Maximum gap near the Fermi level and substitution energy of silicon-doped crystals that contain tellurium

We calculated the maximum gap near the Fermi level and substitution energy of 8 silicon-doped crystals that contain tellurium with r2SCAN, using the unnamed plane-wave code. The results are collected in the table.

```
crystal     crystal structure                             defect  max. gap near the Fermi level (eV)  substitution energy (eV)
CdTe                 wurtzite         Si-doped, cell of 36 atoms                                1.02                     3.742
ZnTe              zinc blende         Si-doped, cell of 32 atoms                                0.88                     2.919
Mg2InAgTe4              I-42m         Si-doped, cell of 32 atoms                                1.11                     2.170
GaTeCl                      –  Si-doped, sheet, cell of 36 atoms                                1.55                     1.877
Ga2Te3                 I4_1md         Si-doped, cell of 30 atoms                                0.78                     1.765
In3AgP2Te2              P-4m2         Si-doped, cell of 32 atoms                                0.39                     1.309
Al2TeC                    R3m         Si-doped, cell of 64 atoms                                0.36                     1.234
ZnAg2GeTe4                I-4         Si-doped, cell of 32 atoms                                0.53                    −0.089
```

The maximum gap near the Fermi level ranged from 0.36 eV for Si-doped Al2TeC to 1.55 eV for Si-doped GaTeCl. Crystals with a higher substitution energy mostly had a larger maximum gap near the Fermi level as well, though not in every case. Comparing Si-doped CdTe with Si-doped GaTeCl gave an exception. Si-doped CdTe had a higher substitution energy, 3.742 eV against 1.877 eV, and still a maximum gap near the Fermi level that was smaller, 1.02 eV against 1.55 eV.

The energies listed are for neutral defects, taking the pure elements as the source and sink of atoms.